Tabulated are calculated maximum shift of a host atom and gap between filled and empty levels (PBE, GPAW) for 8 oxygen interstitials in crystals that contain silicon.

| crystal | crystal structure | defect | max. shift of a host atom (Å) | gap between filled and empty levels (eV) |
|---|---|---|---|---|
| SiGe5N8 | R-3m | O interstitial, cell of 29 atoms | 0.6 | 1.26 |
| SiGe2 | P3m1 | O interstitial, cell of 37 atoms | 0.5 | 0.00 |
| SiC | P6_3mc | O interstitial, −0.75% biaxial strain in the (0001) plane, cell of 33 atoms | 0.5 | 1.62 |
| SiGe2Sn | P-4m2 | O interstitial, cell of 33 atoms | 0.6 | 0.02 |
| SiO2 | I-4 | O interstitial, cell of 37 atoms | 1.1 | 4.49 |
| Si | Ia-3 | O interstitial, cell of 33 atoms | 0.4 | 0.00 |
| SiGe | Pm | O interstitial, cell of 33 atoms | 0.5 | 0.34 |
| SiGe3O8 | Cmmm | O interstitial, cell of 25 atoms | 0.7 | 1.83 |

A larger gap between filled and empty levels tends to go with a larger maximum shift of a host atom. Counter to this, the maximum shift of a host atom of the O interstitial in SiC (0.5 Å) is smaller than that of the O interstitial in SiGe2Sn (0.6 Å), although the O interstitial in SiC has the larger gap between filled and empty levels (1.62 eV against 0.02 eV). The maximum shift of a host atom is largest for the O interstitial in SiO2, at 1.1 Å, and smallest for the O interstitial in Si, at 0.4 Å.